This page gathers maximum zone-centre phonon frequency without LO shift, minimum optical phonon frequency, mean nearest-neighbour distance and Fermi velocity for 16 crystals that contain carbon. None of these numbers are measured. They come from PBEsol calculations run in VASP 6.6.1.

| crystal | max. phonon at Γ, no LO shift (cm⁻¹) | min. optical phonon at Γ (cm⁻¹) | mean nearest-neighbour distance (Å) | mean Fermi velocity (×10⁵ m/s) |
|---|---|---|---|---|
| Zr2PC (P4/mmm) | 452.1 | 123.0 | 2.486 | 7.1 |
| TiNbAsC (R3m) | 605.5 | 170.9 | 2.291 | 3.0 |
| HfTiSiC (R3m) | 617.8 | 166.5 | 2.297 | 4.8 |
| TaWC2 (P4/mmm) | 632.5 | 115.9 | 2.197 | 8.5 |
| TiTaC (P3m1) | 644.3 | 168.8 | 2.136 | 2.7 |
| HfNbCN (P-6m2) | 654.6 | 185.3 | 2.148 | 6.1 |
| TiNbC2 (P-6m2) | 661.5 | 284.8 | 2.097 | 5.9 |
| TiNbC (R3m) | 670.5 | 220.0 | 2.120 | 3.3 |
| CrMoSiC (R3m) | 677.3 | 127.7 | 2.138 | 3.1 |
| TaWC2 (P-3m1) | 678.2 | 130.9 | 2.218 | 4.5 |
| HfMoC2 (P4/mmm) | 693.1 | 165.0 | 2.218 | 6.7 |
| WSiC2 (P-4m2) | 720.2 | 186.9 | 1.940 | 4.1 |
| AlWC2 (P-6m2) | 723.0 | 223.2 | 2.024 | 7.9 |
| HfSiCN (R3m) | 725.6 | 176.9 | 2.075 | 6.6 |
| V2AlC (R-3m) | 736.0 | 176.8 | 2.188 | 2.5 |
| GdC2 (I4/mmm) | 1638.3 | 313.2 | 1.687 | 6.8 |

The highest maximum zone-centre phonon frequency without LO shift in the table belongs to GdC2 (1638.3 cm⁻¹). The lowest maximum zone-centre phonon frequency without LO shift belongs to Zr2PC (452.1 cm⁻¹). Crystals with a higher maximum zone-centre phonon frequency without LO shift tend to have a smaller mean nearest-neighbour distance, though not in every case. The tendency does not hold for HfMoC2 and TiTaC. The maximum zone-centre phonon frequency without LO shift of HfMoC2 is 693.1 cm⁻¹ and that of TiTaC is 644.3 cm⁻¹, but the mean nearest-neighbour distance of HfMoC2 (2.218 Å) is larger than that of TiTaC (2.136 Å).